Band gaps of crystals of space group R-3m that contain iodine

The table below lists the band gaps of 10 crystals of space group R-3m that contain iodine, calculated with r2SCAN in VASP. These calculations start from structures relaxed with PBEsol. Note on the columns: the mean atomic mass is obtained from the formula, not from the calculations.

| crystal | band gap (eV) | mean atomic mass (u) |
|---|---|---|
| Ni2PI | 0.0 | 69 |
| Ba2PI | 1.4 | 108 |
| Cs3RbI3Cl | 4.4 | 113 |
| Ca2PI | 1.9 | 60 |
| Co2PI | 0.0 | 69 |
| KNaI2 | 4.6 | 79 |
| Zn2PI | 0.0 | 72 |
| Ca2IN | 2.7 | 55 |
| Mn2PI | 0.0 | 67 |
| Fe2PI | 0.0 | 67 |

The mean band gap is 0.5 eV over the 7 crystals that contain phosphorus and 3.9 eV over the rest. No clear trend connects the band gap with the mean atomic mass for these crystals.